### Computed Young's modulus, volume per atom and density of crystals of space group Fmm2

Below are 11 crystals of space group Fmm2 with their Young's modulus, volume per atom and density. All values are calculated: PET-OMat-S, run in UPET.

```
crystal        Young's modulus (GPa)  volume per atom (Å³)  density (g/cm³)
Zn4Cd4TeSeS6                   58.73                  24.6              4.7
Al2Ga2Bi3As                    61.00                  30.9              6.0
Al2Ga2BiAs3                    84.92                  25.8              5.0
Ga2B2Sb3P                     104.93                  21.5              5.4
Li6Zn2Ir6GeSn                 135.18                  14.0             11.2
Li2Cd2Pd3Pt9                  135.47                  15.5             15.5
Si3C                          143.01                  15.6              2.6
La3Fe4Ru4B6                   177.03                  13.2              8.2
Co3Ni2CuRh2                   208.65                  12.0              9.8
NbW2Mo2                       279.02                  16.4             13.2
Co3NiB2                       293.73                   8.7              8.2
```

The Young's modulus is highest for Co3NiB2, with 293.73 GPa, and lowest for Zn4Cd4TeSeS6, with 58.73 GPa. The volume per atom and the Young's modulus tend to move in opposite directions here. One exception: NbW2Mo2 has a larger volume per atom than Li6Zn2Ir6GeSn, 16.4 Å³ against 14.0 Å³, but its Young's modulus is higher, 279.02 GPa against 135.18 GPa. The 3 crystals that contain gallium have a mean Young's modulus of 83.62 GPa. The others average 178.85 GPa.